We calculated the gap between filled and empty levels and maximum atomic spin moment for 7 point defects in crystals that contain chlorine using AM05 in VASP, and the results are gathered in the table. The geometries used here come from an earlier relaxation with r2SCAN, not with the method that produced the tabulated values.

<table>
<tr><th>crystal</th><th>crystal structure</th><th>defect</th><th>gap between filled and empty levels (eV)</th><th>max. spin moment of an atom (μB)</th></tr>
<tr><td>BaCl2</td><td>fluorite</td><td>Y-doped, cell of 24 atoms</td><td>0.00</td><td>0.6</td></tr>
<tr><td>Ca2Br3Cl</td><td>Pm</td><td>Bi-doped, cell of 24 atoms</td><td>0.76</td><td>0.6</td></tr>
<tr><td>YClO</td><td>P4/nmm</td><td>N-doped, cell of 24 atoms</td><td>0.04</td><td>0.5</td></tr>
<tr><td>Li3BrCl2</td><td>Immm</td><td>Se-doped, cell of 30 atoms</td><td>0.59</td><td>0.4</td></tr>
<tr><td>Li3ClO</td><td>Pm-3m</td><td>N-doped, cell of 40 atoms</td><td>0.00</td><td>0.5</td></tr>
<tr><td>Ca3AsCl3</td><td>Pm-3m</td><td>Cl vacancy, cell of 27 atoms</td><td>0.45</td><td>0.1</td></tr>
<tr><td>Li5NCl2</td><td>R-3m</td><td>C-doped, cell of 32 atoms</td><td>0.00</td><td>0.3</td></tr>
</table>

Knowing the maximum atomic spin moment of a crystal here tells you little about its gap between filled and empty levels, because the two do not track each other in any clear way.